**Calculated density and formation energy for crystals of two elements**

Here you find calculated density and formation energy for 7 crystals of two elements. The method is r2SCAN+SOC, and the program is the unnamed code.

```
crystal,structure,density (g/cm³),formation energy (eV/atom)
Si3P4,P6_3/m,2.297,0.050
AlSn,P6_3/mmc,4.207,0.319
Zn3Al,Cu3Au type,6.237,0.044
VGe2,I4/mmm,7.504,-0.081
Cu7Si,Fm-3m,8.530,-0.040
VRu,CsCl type,9.479,-0.282
Ag3Pd,Cu3Au type,10.766,-0.073
```

As a rule, a higher density comes with a lower formation energy. There may be exceptions. The trend is not strict. For AlSn the density is 4.207 g/cm³, for Si3P4 it is 2.297 g/cm³. So AlSn has the higher density. But the formation energy of AlSn (0.319 eV/atom) is higher than that of Si3P4 (0.050 eV/atom). AlSn has the highest formation energy in the table, with 0.319 eV/atom. VRu has the lowest formation energy, with -0.282 eV/atom.